Below are the calculated change in volume per atom, density of states near the Fermi level and distance to the site's neighbours of 7 point defects in crystals that contain niobium. All values come from r2SCAN+D3(BJ) calculations in VASP 6.6.1.

```
crystal,crystal structure,defect,change in volume (%),DOS within 0.4 eV of the Fermi level (states/eV per atom),mean distance to neighbours (Å)
NbWSe4,P-6m2,"As-doped, cell of 24 atoms",-0.31,0.5,2.53
NbMoSe2S2,P-6m2,"Cl-doped, cell of 24 atoms",0.27,0.3,2.57
TaNbTe2SeS,P3m1,"P-doped, cell of 36 atoms",0.41,0.7,2.44
Nb2W2Se7S,Pm,7.14% Sb,0.60,0.3,2.90
NbS2,R3m,8.33% Sb,1.52,0.5,2.60
NbTe2,C2/m,"In-doped, cell of 27 atoms",3.83,0.5,2.94
HfNbS4,P-3m1,25% Bi,9.33,0.4,3.02
```

As a tendency, the distance to the site's neighbours is larger for the crystals with a larger change in volume per atom. The tendency fails for P-doped TaNbTe2SeS and As-doped NbWSe4. Although P-doped TaNbTe2SeS has the larger change in volume per atom, 0.41 % against -0.31 %, its distance to the site's neighbours of 2.44 Å is smaller than the 2.53 Å of As-doped NbWSe4. Of the crystals in the table, 4 contain selenium. Their mean change in volume per atom is 0.24 %, while the others average 4.89 %. In this set, As-doped NbWSe4 has the smallest change in volume per atom, -0.31 %, and HfNbS4 with 25% Bi the largest, 9.33 %.